# Mean nearest-neighbour distance and minimum direct gap for a set of crystals that contain germanium

Calculations with PBE in CP2K 2026.2 gave the mean nearest-neighbour distance and minimum direct gap of the 13 crystals that contain germanium in this table.

| crystal | structure | mean nearest-neighbour distance (Å) | minimum direct gap (eV) |
|---|---|---|---|
| Ge2TeS | Pm | 2.5679 | 0.224 |
| Si4Ge5Sn | I-4m2 | 2.4633 | 0.356 |
| GeSnTeS | R3m | 2.8182 | 0.472 |
| Si5Ge2 | Imma | 2.3863 | 0.549 |
| Ge3Sn2Te5 | Cm | 2.9327 | 0.617 |
| Si5Ge3 | Amm2 | 2.3938 | 0.629 |
| SiGe | P2_1/m | 2.3960 | 0.673 |
| Si5Ge2 | R3m | 2.3869 | 0.910 |
| GeSnCO | R3m | 2.1113 | 1.491 |
| GeSe2 | I-42d | 2.4096 | 1.610 |
| TiGe2SnO6 | R3m | 1.9714 | 1.905 |
| SiGeO4 | Pmn2_1 | 1.8296 | 2.404 |
| ZrHfGe2O8 | I-4m2 | 1.8310 | 3.957 |

Of these, ZrHfGe2O8 has the largest minimum direct gap (3.957 eV) and Ge2TeS the smallest minimum direct gap (0.224 eV). Crystals with a larger minimum direct gap mostly have a smaller mean nearest-neighbour distance. GeSe2 breaks this tendency: its minimum direct gap is larger than that of Si5Ge2 (Imma) (1.610 eV against 0.549 eV), yet its mean nearest-neighbour distance is larger (2.4096 Å against 2.3863 Å). The tendency fails for Ge3Sn2Te5 and Si4Ge5Sn too. With 0.617 eV against 0.356 eV, the minimum direct gap of Ge3Sn2Te5 is larger, yet its mean nearest-neighbour distance, 2.9327 Å, is larger than the 2.4633 Å found for Si4Ge5Sn. The 4 crystals that contain oxygen have a mean minimum direct gap of 2.439 eV, the others one of 0.671 eV.